# Computed values of band gap and mean nearest-neighbour distance for crystals of space group Cm that contain selenium

This table contains 17 crystals of space group Cm that contain selenium together with their band gap and mean nearest-neighbour distance. None of the values were taken from elsewhere, since I calculated all of them with LDA in CP2K.

```
crystal	band gap (eV)	mean nearest-neighbour distance (Å)
MgZn2CdSeS3	1.52	2.362
Mo2TeSe3	0.69	2.543
Hg2SeS	0.00	2.555
Zn4Se3S	1.36	2.362
In3Ag3TeSe5	0.00	2.727
Ge2BiSbTe4Se	0.00	2.780
Hg4Se3S	0.00	2.582
MgZn2CdSe2S2	1.43	2.379
Sb2As2Te3Se3	0.00	2.668
Cd4Se3S	0.49	2.566
Cd4Pb4SeS7	1.17	2.593
Zn3Al3Sb2AsSe3	0.51	2.453
Ga2Sb2Te3Se3	0.00	2.635
Sn2Sb2Te3Se2	0.00	2.851
Ti2SeS3	0.00	2.407
Sc4Te3Se3	0.00	2.750
Mo4Te2SeS5	0.60	2.446
```

The crystals Zn4Se3S 2.362 Å, Cd4Se3S 2.566 Å, Hg4Se3S 2.582 Å differ only in one element, which moves down a group. Along this series the mean nearest-neighbour distance increases every time. When I compared the mean nearest-neighbour distance with the band gap, a larger mean nearest-neighbour distance was most of the time linked to a smaller band gap. I noticed at least one case that does not fit. With 2.593 Å, the mean nearest-neighbour distance of Cd4Pb4SeS7 is larger than the 2.407 Å of Ti2SeS3, but the band gap of Cd4Pb4SeS7 is larger, at 1.17 eV against 0.00 eV.